This table holds calculated values, not measured ones: the formation energy, mean nearest-neighbour distance and density of 8 crystals of two elements, obtained with PBE in VASP 6.6.1.

\begin{tabular}{lrrr}
\hline
crystal & formation energy (eV/atom) & mean nearest-neighbour distance (Å) & density (g/cm³) \\
\hline
MnO2 (I4\_1/amd) & -1.615 & 1.89 & 4.56 \\
NbP (WC type) & -1.024 & 2.55 & 6.42 \\
AlCu (Fd-3m) & -0.075 & 2.69 & 5.45 \\
PbBi (C2/m) & 0.093 & 3.19 & 9.87 \\
TiSb2 (I4/mcm) & -0.392 & 2.90 & 7.38 \\
TiPt (CsCl type) & -0.786 & 2.75 & 12.57 \\
AgW4 (I4/m) & 0.476 & 2.75 & 17.00 \\
In2O3 (Pbca) & -1.546 & 2.16 & 7.06 \\
\hline
\end{tabular}

The highest density in the table belongs to AgW4, at 17.00 g/cm³, and the lowest to MnO2, at 4.56 g/cm³. As a tendency, the density and the mean nearest-neighbour distance rise together in this table. Compare AgW4 with PbBi. Although AgW4 has the higher density, 17.00 g/cm³ against 9.87 g/cm³, its mean nearest-neighbour distance of 2.75 Å is smaller than that of PbBi, 3.19 Å.